Here 14 crystals of space group P6_3mc appear with their mean nearest-neighbour distance, elastic constant C33, elastic constant C13 and elastic constant C44, each computed with rev-vdW-DF2 using VASP.

| crystal | mean nearest-neighbour distance (Å) | C33 (GPa) | C13 (GPa) | C44 (GPa) |
|---|---|---|---|---|
| In2TeSe | 2.77 | 32.36 | 11 | 7.50 |
| ZrS2 | 2.57 | 36.60 | 10 | 6.69 |
| SnSe | 2.76 | 27.98 | 14 | 13.65 |
| LaTeCl | 3.01 | 63.92 | 34 | 20.59 |
| WTeS | 2.53 | 60.19 | 13 | 21.73 |
| MoTeS | 2.53 | 60.69 | 14 | 21.29 |
| ReTeS | 2.51 | 54.87 | 30 | 15.84 |
| MoTeSe | 2.61 | 52.03 | 13 | 19.17 |
| Al2TeSe | 2.57 | 33.00 | 9 | 7.85 |
| NbTeSe | 2.67 | 56.03 | 8 | 7.32 |
| GeSe | 2.58 | 29.76 | 11 | 12.77 |
| TiS2 | 2.42 | 41.11 | 13 | 7.54 |
| PtS2 | 2.40 | 35.70 | 23 | 15.74 |
| PbSe | 2.83 | 22.96 | 15 | 11.96 |

The mean nearest-neighbour distance ranges from 2.40 Å for PtS2 to 3.01 Å for LaTeCl. Knowing the mean nearest-neighbour distance tells us little about the elastic constant C33 here.